**Density, net spin moment per atom and volume per atom of crystals that contain silicon**

The density, net spin moment per atom and volume per atom shown here were calculated for 7 crystals that contain silicon with VASP 6.6.1 at the PBEsol level. The mean atomic mass needs no calculation, since it follows from each formula.

```
crystal,structure,mean atomic mass (u),density (g/cm³),net moment per atom (μB),volume per atom (Å³)
Cr6AlSiC4,P-6m2,34.6,5.8,0.27,9.86
ZrVCoSi2,I-4m2,51.5,6.0,0.37,14.34
Ti2Co2SiGe,P-6m2,52.4,6.6,0.40,13.16
La2NiSiO6,P4/mmm,46.1,7.1,0.05,10.76
MnNi2Si,P4/mmm,50.1,7.4,0.96,11.32
Fe13Si3,Pm-3m,50.6,7.9,1.43,10.65
Lu3Mn3Ga2Si,P-6,95.3,9.2,0.84,17.22
```

Lu3Mn3Ga2Si has the highest density in the table (9.2 g/cm³), and Cr6AlSiC4 has the lowest density (5.8 g/cm³). Most crystals with a higher density also have a larger net spin moment per atom, with some exceptions. The trend does not always hold. La2NiSiO6 has a higher density than ZrVCoSi2 (7.1 g/cm³ against 6.0 g/cm³), yet its net spin moment per atom is smaller: 0.05 μB compared with 0.37 μB.